### Calculated bulk modulus and birefringence of crystals that contain oxygen

This table holds calculated values of the bulk modulus and birefringence for 11 crystals that contain oxygen. All calculations used r2SCAN and were run in the unnamed code.

```
crystal                    bulk modulus (GPa)  birefringence, extraordinary less ordinary index
Li2TaNbO6 (R3)                            125                                            -0.019
MgZnO2 (R-3m)                             179                                            -0.030
BaO2 (I4/mmm)                              77                                             0.069
Lu2O3 (P-3m1)                             166                                            -0.046
GaPO4 (I-4)                                26                                             0.010
Mg4SiSnO8 (F-43m)                         166                                             0.000
Sc2AlInO6 (R3)                            197                                            -0.053
BaZrO3 (cubic perovskite)                 163                                             0.000
TiO2 (Fd-3m)                               99                                             0.000
ZrO2 (P4_2/nmc)                           190                                            -0.130
BaSrZrTiO6 (F-43m)                        175                                             0.000
```

As a rule, the birefringence tends to be lower where the bulk modulus is higher. Against the tendency, the birefringence of Mg4SiSnO8 is higher than that of Li2TaNbO6 (0.000 against -0.019), even though Mg4SiSnO8 has the higher bulk modulus (166 GPa against 125 GPa). If we take only the 3 crystals that contain barium, the mean birefringence is 0.023, compared with -0.034 for the remaining ones.